# Calculation of mean nearest-neighbour distance, density and formation energy for crystals of space group Pmm2

For 8 crystals of space group Pmm2, the mean nearest-neighbour distance, density and formation energy were calculated with VASP 6.6.1 at the PBE level. The results are given in the table. Whether all of these crystals can be made is not shown by calculations of this kind, and some of them exist only on paper.

| crystal | mean nearest-neighbour distance (Å) | density (g/cm³) | formation energy (eV/atom) |
|---|---|---|---|
| MnCoNi4Pt2 | 2.53 | 12.25 | -0.134 |
| AlCu6Bi | 2.57 | 8.77 | 0.026 |
| GeSnPbC | 2.39 | 6.98 | 0.792 |
| GeBi2Te2Se2 | 2.81 | 6.51 | -0.131 |
| Hf2TiNbSi8 | 2.55 | 6.44 | -0.516 |
| ZnHgSeS | 2.47 | 6.23 | -0.433 |
| HfNbPb2S6 | 2.47 | 5.74 | -0.817 |
| Ga3InAs3N | 2.26 | 5.42 | -0.200 |

The formation energy ranges from -0.817 eV/atom for HfNbPb2S6 to 0.792 eV/atom for GeSnPbC. The density and the formation energy are found to rise together in most cases. A departure from this tendency is seen for MnCoNi4Pt2 and GeSnPbC. Although the density of MnCoNi4Pt2 (12.25 g/cm³) is higher than that of GeSnPbC (6.98 g/cm³), its formation energy is lower, at -0.134 eV/atom against 0.792 eV/atom.